## Calculated minimum optical phonon frequency and Young's modulus of crystals of space group Immm that contain oxygen

This section reports minimum optical phonon frequency and Young's modulus of 6 crystals of space group Immm that contain oxygen, computed with PET-OMAD-S in UPET 0.3.1. The column of mean atomic mass is included for reference and is determined by composition alone.

```
crystal     mean atomic mass (u)  min. optical phonon at Γ (cm⁻¹)  Young's modulus (GPa)
La3Mo2N3O4                  59.6                            −46.2                    151
La3Ge2N3O4                  55.7                             61.1                    283
RbO                         50.7                             90.9                     22
La3Si2N3O4                  48.2                             99.1                    244
Sr2CuO3                     47.8                            117.3                    145
Ca2CuO3                     31.9                            162.5                    169
```

In this table the minimum optical phonon frequency is highest for Ca2CuO3 and lowest for La3Mo2N3O4, with values of 162.5 cm⁻¹ and −46.2 cm⁻¹. A crystal that is first when ordered by mean atomic mass is last when ordered by minimum optical phonon frequency, and this inversion holds for the whole table. A mean minimum optical phonon frequency of 38.0 cm⁻¹ is found for the 3 crystals that contain lanthanum, and one of 123.6 cm⁻¹ for the rest. Following the usual convention, the table reports imaginary phonon frequencies as negative values. A structure with at least one such frequency is not stable in this form.